Listed below are 12 crystals that contain manganese together with their degree of spin polarisation near the Fermi level and density of states near the Fermi level. These quantities were computed at the MS2 level, and VASP was used for all calculations. Prior to these calculations, all structures were relaxed at the PBEsol level.

| crystal | degree of spin polarisation (%) | DOS within 0.2 eV of the Fermi level (states/eV per atom) |
|---|---|---|
| MnB (Pnma) | 23.22 | 0.38 |
| MnAs (Pnma) | 28.89 | 0.54 |
| MnHgTeSe (P3m1) | 58.98 | 0.06 |
| MnCuPd2 (Heusler) | 1.54 | 0.23 |
| VMnBi2Br2 (Pm) | 36.43 | 0.44 |
| Mn2Ni4AuSi (R-3m) | 34.94 | 0.68 |
| MnGa2Ir (P4/mmm) | 16.31 | 0.36 |
| Mn3Pd3AsP2 (P-6) | 2.09 | 0.43 |
| MnTe (NiAs type) | 5.29 | 0.54 |
| BaNbMnBi2 (I-4m2) | 56.70 | 0.49 |
| MnFeNi6 (P4/mmm) | 22.97 | 0.41 |
| MnAs (NiAs type) | 38.37 | 0.55 |

The degree of spin polarisation near the Fermi level does not vary in any systematic way with the density of states near the Fermi level for these crystals. For MnTe and MnAs (NiAs type), the density of states near the Fermi level is practically identical, at 0.54 states/eV per atom and 0.55 states/eV per atom, whereas the degree of spin polarisation near the Fermi level differs markedly, at 5.29 % and 38.37 %. The lowest degree of spin polarisation near the Fermi level is obtained for MnCuPd2, with 1.54 %, and the highest for MnHgTeSe, with 58.98 %.